Computed density, minimum optical phonon frequency and maximum zone-centre phonon frequency without LO shift in crystals of space group P4/mmm

I ran optB88-vdW calculations in VASP for 7 crystals of space group P4/mmm, and the table gives the resulting density, minimum optical phonon frequency and maximum zone-centre phonon frequency without LO shift.

```
crystal	density (g/cm³)	min. optical phonon at Γ (cm⁻¹)	max. phonon at Γ, no LO shift (cm⁻¹)
ZrTiN2	6.3	217	560
InMo3	9.7	110	258
Al3NiCu2	5.7	109	330
Ta3In	14.4	104	176
AuPd2Sn	12.7	59	161
Al3NiAg2	6.5	51	320
Tl2BrCl	7.2	12	81
```

ZrTiN2 had the highest minimum optical phonon frequency in the table (217 cm⁻¹), and Tl2BrCl had the lowest minimum optical phonon frequency (12 cm⁻¹). Crystals with a higher maximum zone-centre phonon frequency without LO shift mostly had a higher minimum optical phonon frequency as well. One exception was Al3NiAg2: its maximum zone-centre phonon frequency without LO shift was higher than that of Ta3In (320 cm⁻¹ against 176 cm⁻¹), yet its minimum optical phonon frequency was lower (51 cm⁻¹ against 104 cm⁻¹).